## Computed mean nearest-neighbour distance, density and formation energy in a set of crystals that contain rhenium

The following values of mean nearest-neighbour distance, density and formation energy were obtained by calculation for 10 crystals that contain rhenium. All calculations used rVV10 as implemented in the unnamed code.

| crystal | mean nearest-neighbour distance (Å) | density (g/cm³) | formation energy (eV/atom) |
|---|---|---|---|
| ReMo3S8 (Pmm2) | 2.4250 | 5.47 | -0.821 |
| ReW3TeS7 (P3m1) | 2.4670 | 7.81 | -0.676 |
| ReMoS4 (P-6m2) | 2.4308 | 6.15 | -0.656 |
| ReMo3Se8 (Pmm2) | 2.5576 | 7.20 | -0.458 |
| Re3WSe6S2 (P3m1) | 2.5191 | 8.75 | -0.219 |
| Re3WTe3Se5 (P3m1) | 2.6262 | 9.02 | 0.025 |
| Re4Te5S3 (P3m1) | 2.5915 | 9.05 | 0.077 |
| Pt2Re2Te7Se (P3m1) | 2.7269 | 9.06 | 0.090 |
| Re3WTe6Se2 (P3m1) | 2.6880 | 9.03 | 0.143 |
| ReTe2 (P6_3/mmc) | 2.7359 | 8.95 | 0.265 |

The data show that a larger mean nearest-neighbour distance is usually found alongside a higher formation energy. An exception is found in ReMoS4 and ReW3TeS7: the formation energy of ReMoS4 is higher (-0.656 eV/atom against -0.676 eV/atom), but its mean nearest-neighbour distance of 2.4308 Å is smaller than the 2.4670 Å of ReW3TeS7. The largest mean nearest-neighbour distance in the table is that of ReTe2, at 2.7359 Å, and the smallest is that of ReMo3S8, at 2.4250 Å.